Below are surface energy and mean nearest-neighbour distance of 14 films with (110) faces. All values come from MACE-MPA-0 calculations run in MACE 0.3.16.

```
crystal	crystal structure	film	surface energy (J/m²)	mean nearest-neighbour distance (Å)
IrRu(110)	P4/mmm	3.8 Å	2.76	2.5335
Co(110)	fcc	3.7 Å	2.64	2.3662
FeNi(110)	P4/mmm	7.0 Å	2.57	2.4663
W2MoSi6(110)	Fmmm	7.9 Å	2.40	2.4721
Fe(110)	bcc	22.0 Å	2.33	2.4777
AlN(110)	zinc blende	15.5 Å	2.18	1.8814
Al2CoRu(110)	Heusler	4.2 Å	2.16	2.5301
NiCu(110)	C2/m	4.7 Å	2.00	2.3897
MoSiGe(110)	C2/m	9.0 Å	1.87	2.5736
WSiGe(110)	I4mm	7.0 Å	1.52	2.5978
InN(110)	zinc blende	10.6 Å	1.28	2.1487
Sr2SnO4(110)	Cmce	10.4 Å	1.14	2.1647
AlP(110)	zinc blende	7.8 Å	0.83	2.3331
Cs2PbCl6(110)	Fm-3m	11.5 Å	0.06	2.8339
```

The surface energy ranges from 0.06 J/m² for Cs2PbCl6(110) to 2.76 J/m² for IrRu(110). This table shows no consistent relation between the surface energy and the mean nearest-neighbour distance. A similar surface energy does not ensure a similar mean nearest-neighbour distance: AlN(110) and Al2CoRu(110) have 2.18 J/m² and 2.16 J/m², yet 1.8814 Å and 2.5301 Å.